## Values of formation energy and elastic constant C12 across crystals that contain manganese

What follows are 14 crystals that contain manganese with their formation energy and elastic constant C12. Every value comes from our own SevenNet-0 calculations in SevenNet.

| crystal | formation energy (eV/atom) | C12 (GPa) |
|---|---|---|
| Zr3Mn3Bi2 (R32) | 0.0714 | 76.0 |
| MnCo9PtRu (P3m1) | 0.0223 | 171.8 |
| MnCr2Sb3 (P-3m1) | 0.0023 | 65.2 |
| VMnSb2 (P-3m1) | -0.0131 | 82.5 |
| Mn2NiCuSb2 (P-4m2) | -0.0584 | 71.5 |
| Mn2HgTe2Se (P3m1) | -0.1816 | 35.6 |
| Mn6AlGaC2 (P4/mmm) | -0.2001 | 97.8 |
| MnAl4Cu (I422) | -0.2338 | 81.4 |
| Mn3Ni2PtSb3 (P3m1) | -0.2488 | 90.0 |
| Mn2Al2SiGe (P4/nmm) | -0.3022 | 76.1 |
| MnCuS2 (R-3m) | -0.3185 | 60.8 |
| VMnAs2 (P-3m1) | -0.3514 | 68.0 |
| LuMn2AlAs (I4mm) | -0.4831 | 102.1 |
| MnAl2Ir (P4/mmm) | -0.6479 | 115.6 |

No crystal in the table has a formation energy above that of Zr3Mn3Bi2 (0.0714 eV/atom) or below that of MnAl2Ir (-0.6479 eV/atom). Do not look for a trend between the elastic constant C12 and the formation energy here, because the table does not show one. The elastic constant C12 barely differs between Zr3Mn3Bi2 (76.0 GPa) and Mn2Al2SiGe (76.1 GPa). The formation energy does: 0.0714 eV/atom against -0.3022 eV/atom. For the 5 entries that contain aluminium, the mean formation energy comes to -0.3734 eV/atom. For all other entries it is -0.1195 eV/atom.